# Band gaps for a set of crystals with the wurtzite structure

Calculations with HSE06 in the unnamed code gave the band gaps of 9 crystals with the wurtzite structure, which are listed here. The crystal structures had been relaxed beforehand with r2SCAN. The column of mean atomic mass follows from composition alone.

\begin{tabular}{lrr}
\hline
crystal & band gap (eV) & mean atomic mass (u) \\
\hline
InN & 0.7 & 64 \\
CdTe & 1.6 & 120 \\
BSb & 1.3 & 66 \\
GaN & 3.2 & 42 \\
SiC & 3.2 & 20 \\
AlP & 2.7 & 29 \\
GaAs & 1.3 & 72 \\
BP & 1.7 & 21 \\
WN & 0.0 & 99 \\
\hline
\end{tabular}

In most cases, a higher mean atomic mass goes with a smaller band gap. The tendency does not hold for CdTe and InN. Although CdTe has the higher mean atomic mass, 120 u compared with 64 u, its band gap of 1.6 eV is larger than the 0.7 eV of InN.